The table holds minimum direct gaps for 10 crystals that contain silicon. The values come from revPBE calculations run in Quantum ESPRESSO 7.5. The geometries come from a prior relaxation with PBEsol. The mean atomic mass column follows directly from each formula.

| crystal | structure | mean atomic mass (u) | minimum direct gap (eV) |
|---|---|---|---|
| SiO2 | P4_12_12 | 20.03 | 5.857 |
| Si3N4 | I-43d | 20.04 | 4.335 |
| Na2SiO3 | Cmc2_1 | 20.34 | 4.549 |
| ZrSi2O6 | C2 | 27.04 | 5.737 |
| Si3SnO8 | P3m1 | 27.58 | 3.341 |
| SiGeSn2O8 | Cmm2 | 38.84 | 1.577 |
| SiGeSn2O8 | Cmmm | 38.84 | 1.591 |
| ZrHf2SiO8 | I-4m2 | 50.36 | 4.428 |
| Si3Sn | Imm2 | 50.74 | 0.263 |
| Hf2SiPbO8 | I-4m2 | 60.02 | 2.298 |

The largest minimum direct gap in the table belongs to SiO2 (5.857 eV), the smallest to Si3Sn (0.263 eV). Crystals with a larger minimum direct gap mostly have a lower mean atomic mass.

The tendency fails for ZrSi2O6 and Si3N4. Although ZrSi2O6 has the larger minimum direct gap (5.737 eV against 4.335 eV), its mean atomic mass is higher (27.04 u against 20.04 u). Averaged over the 4 crystals that contain tin, the minimum direct gap is 1.693 eV. For the remaining crystals it is 4.534 eV.